### Minimum direct gaps of crystals of three elements

For 7 crystals of three elements, we calculated the minimum direct gaps using r2SCAN0 as implemented in the unnamed code, and the results are collected here. We used structures previously relaxed at the PBE+D3(BJ) level. Mean atomic masses are taken from the chemical formulas rather than from the calculations.

| crystal | structure | minimum direct gap (eV) | mean atomic mass (u) |
|---|---|---|---|
| CaMgCl4 | C2/m | 7.6 | 34.4 |
| ScSbSe3 | Pnma | 2.4 | 80.7 |
| GaSbSe3 | Pnma | 2.4 | 85.7 |
| SbAsSe3 | Pnma | 1.8 | 86.7 |
| Y2GeI2 | R-3m | 1.9 | 100.8 |
| BiSbSe3 | Pnma | 2.0 | 113.5 |
| W4Te3Se5 | Cm | 2.0 | 126.1 |

As a general tendency, the mean atomic mass is lower in crystals whose minimum direct gap is larger. An exception appears for W4Te3Se5 and SbAsSe3, where W4Te3Se5 has the larger minimum direct gap (2.0 eV against 1.8 eV) but a higher mean atomic mass (126.1 u against 86.7 u). CaMgCl4 shows the largest minimum direct gap in the table, at 7.6 eV, while SbAsSe3 shows the smallest, at 1.8 eV.